Calculations with MACE-MPA-0 in MACE gave the minimum optical phonon frequency and bulk modulus of 8 crystals that contain platinum, which are collected in this table.

```
crystal                min. optical phonon at Γ (cm⁻¹)  bulk modulus (GPa)
Al3NiPtRh (Amm2)                                  79.0               183.5
InCuPt (half-Heusler)                            101.2               104.2
TiPt3 (Cu3Au type)                               117.7               250.6
CaPt6PbO8 (Pm-3)                                  81.1               185.2
FePd6Pt (P4/mmm)                                  95.2               175.6
MnFe4Pt5 (P2/m)                                   71.3               190.2
AgPt3 (Cu3Au type)                               101.1               186.2
CoCu2Pt (Pmmm)                                    86.7               168.1
```

Within this table, no clear connection was found between the bulk modulus of a crystal and its minimum optical phonon frequency.